### Progress table: band gap and electron affinity of films that contain tellurium

So far I have finished 12 films that contain tellurium. The table shows their band gap and electron affinity, all calculated with PBE in Quantum ESPRESSO 7.5.

| crystal | crystal structure | film | band gap (eV) | electron affinity (eV) |
|---|---|---|---|---|
| PbTe(001) | rock salt | 6.6 Å | 1.2 | 3.3 |
| AlCuTe2(110) | I-42d | 10.8 Å | 0.9 | 4.1 |
| NaBiTe2(11-20) | R-3m | 9.0 Å | 1.2 | 3.7 |
| RuTe2(001) | Pa-3 | 9.7 Å | 0.4 | 4.3 |
| CdSnTe3(11-20) | R3m | 4.4 Å | 1.1 | 3.9 |
| ZnCdTeSe(11-20) | R3m | 6.6 Å | 1.5 | 3.9 |
| Ge2BiSbTe5(010) | Cm | 12.3 Å | 0.7 | 4.0 |
| MgTe(110) | zinc blende | 11.5 Å | 2.5 | 3.3 |
| HgZnTe2(11-20) | R3m | 11.3 Å | 0.8 | 4.3 |
| Zn5Te3Se2(11-20) | R3m | 8.5 Å | 1.7 | 3.7 |
| Hg5Te2Se2S(11-20) | R3m | 6.8 Å | 0.7 | 4.6 |
| Na2Bi2TeS3(010) | Cm | 4.2 Å | 2.1 | 2.8 |

- As far as I can see, the electron affinity tends to run against the band gap: where the band gap is larger, the electron affinity is usually smaller.
- The trend fails for Zn5Te3Se2(11-20) and PbTe(001). Zn5Te3Se2(11-20) leads in band gap, 1.7 eV to 1.2 eV, and yet its electron affinity of 3.7 eV is larger than the 3.3 eV of PbTe(001).
- Among these results, Na2Bi2TeS3(010) has the smallest electron affinity (2.8 eV) and Hg5Te2Se2S(11-20) the largest electron affinity (4.6 eV).